The table lists the density and minimum optical phonon frequency of 18 crystals that contain nickel, which we calculate with SevenNet-l3i5 in SevenNet.

```
crystal	density (g/cm³)	min. optical phonon at Γ (cm⁻¹)
CoNi3W8 (Pm-3m)	14.8	54
CoNi2Pt (P2/m)	12.6	69
TiCoNiIr (Pmmm)	11.6	84
Ni4PtGe (P-6m2)	11.3	-67
Ni6HgSn (R-3m)	10.7	54
Ni3Ru5Ge4 (Pmm2)	10.0	-25
NiPd5Ge3 (Amm2)	10.0	33
Ni5CuRu (P-6m2)	9.5	25
Ni5Pd (P-6m2)	9.4	60
CrNi4 (I4/m)	8.7	193
MnFe3CoNi3 (P-4m2)	8.6	69
Hf4Ni3P8 (P-4m2)	8.5	-97
CoNiB2 (P2_1/m)	7.3	156
AlNi4Si (P-6m2)	7.1	54
CoNiPt2Si8 (R3m)	7.0	30
Al5Ni2Cu2Pt (P3m1)	6.6	47
Al3NiRh (P3m1)	5.4	174
Ti2Co2NiSi4 (P3m1)	5.0	91
```

The minimum optical phonon frequency spans from -97 cm⁻¹ for Hf4Ni3P8 to 193 cm⁻¹ for CrNi4. In this table the minimum optical phonon frequency and the density show no clear relation. The 3 crystals that contain germanium have a mean minimum optical phonon frequency of -20 cm⁻¹, and the others have one of 71 cm⁻¹. The table reports phonon frequencies, and negative values in it denote imaginary frequencies. These indicate that the crystal is not stable in the structure we compute.